Calculations with r2SCAN, performed in the unnamed code, provide the c-axis phonon-limited resistivity at 300 K and density of 9 crystals of space group I4/mmm that contain silver, which are shown in the table.

| crystal | c-axis phonon-limited resistivity at 300 K (μΩ cm) | density (g/cm³) |
|---|---|---|
| AgRu3 | 70 | 12.0 |
| Ti2Ag | 18 | 6.6 |
| ScAg2 | 10 | 7.8 |
| SrAg2Ge2 | 9 | 6.9 |
| Al3Ag | 6 | 4.7 |
| InAg3 | 5 | 9.9 |
| CuAg3 | 2 | 10.1 |
| Cu3Ag | 2 | 9.6 |
| Ag3Pd | 2 | 10.8 |

Sorting the crystals by c-axis phonon-limited resistivity at 300 K reveals no consistent pattern in their density.